Results for crystals that contain sulfur: mean nearest-neighbour distance and density

We calculated the mean nearest-neighbour distance and density of 10 crystals that contain sulfur with PET-OMat-S+D3(BJ), using UPET 0.3.1, and collect the results here. The mean atomic mass is included for reference and follows from the formula, not from any calculation. Whether all of these crystals can actually be made is not something these calculations tell us. Some exist only on paper.

```
crystal             mean nearest-neighbour distance (Å)  density (g/cm³)  mean atomic mass (u)
Zr2Sn3Se5S5 (P3m1)                               2.6324             5.08                  72.9
GeSnSe3S (P3m1)                                  2.6144             5.47                  76.7
Sn2SeS3 (P2_1/m)                                 2.6056             4.84                  68.8
In4CdAs4S (R3m)                                  2.6037             5.36                  90.3
SrIn2S4 (Cccm)                                   2.5447             4.15                  63.6
Ga4Te2SeS (Cm)                                   2.4747             5.07                  80.6
CdZnS2 (P-4m2)                                   2.3929             4.53                  60.5
WS3 (P4/ncc)                                     2.2196             4.93                  70.0
SiS2 (P4_2/nmc)                                  2.1510             2.50                  30.7
H2S (P4_2nm)                                     1.3635             1.37                  11.4
```

The density spans from 1.37 g/cm³ for H2S to 5.47 g/cm³ for GeSnSe3S. The density and the mean atomic mass tend to move in the same direction here, so crystals with a higher density generally have a higher mean atomic mass.

Compare Zr2Sn3Se5S5 and Ga4Te2SeS. The density is higher for Zr2Sn3Se5S5 (5.08 g/cm³ against 5.07 g/cm³), but the mean atomic mass of Zr2Sn3Se5S5 is lower (72.9 u against 80.6 u), contrary to the trend. A useful relation: density equals mean atomic mass over volume per atom. Taking the mass in u and the volume in Å³, one multiplies by 1.6605 to obtain g/cm³. Taking only the 4 crystals that contain selenium, the mean density is 5.12 g/cm³. The remaining crystals average 3.81 g/cm³.